The table below lists the band gap, ionisation energy and electron affinity of 6 films that contain nitrogen, all calculated with PBEsol+D3(BJ) in SIESTA 5.4.2. All geometries were relaxed with r2SCAN beforehand.

```
crystal,crystal structure,film,band gap (eV),ionisation energy (eV),electron affinity (eV)
MgGa2SiN4(100),I-42m,11.4 Å,0.20,5.8,5.6
Si2SnN4(010),P2_1/m,6.1 Å,0.71,5.8,5.1
Si3As3N(0001),P6_3/m,5.7 Å,0.99,5.3,4.3
AlIn2P2N(11-20),P3m1,7.7 Å,0.97,5.3,4.3
AlGa5N6(10-10),P31m,4.8 Å,1.40,5.5,4.1
Al3GaP2N2(11-20),P3m1,8.7 Å,1.00,5.0,4.0
```

The 3 crystals that contain silicon have a mean ionisation energy of 5.6 eV, the others one of 5.3 eV. There is a rough trend that the ionisation energy is higher where the electron affinity is larger. Si3As3N(0001) and AlGa5N6(10-10) go the other way. Although the electron affinity of Si3As3N(0001) (4.3 eV) is larger than that of AlGa5N6(10-10) (4.1 eV), the ionisation energy of Si3As3N(0001) (5.3 eV) is lower than that of AlGa5N6(10-10) (5.5 eV).